### Band gaps of crystals that contain phosphorus

We calculated the band gaps of 6 crystals that contain phosphorus with LDA, using CP2K 2026.2, and the results are collected in the table. The geometry of each crystal comes from an earlier relaxation with r2SCAN. The mean atomic mass comes straight from the formula and is not an outcome of the calculations.

\begin{tabular}{lrrr}
\hline
crystal & structure & band gap (eV) & mean atomic mass (u) \\
\hline
In5As4P & R3m & 0.0 & 90.5 \\
Ga5Sb3P2 & R3m & 0.0 & 77.6 \\
In5Sb3P2 & R3m & 0.0 & 100.1 \\
Al4Sb3P & R3m & 0.2 & 63.0 \\
Al5Sb3P2 & R3m & 0.3 & 56.2 \\
Ga3InP4 & P-43m & 1.0 & 56.0 \\
\hline
\end{tabular}

There is an inverse tendency here: a larger band gap usually comes with a lower mean atomic mass.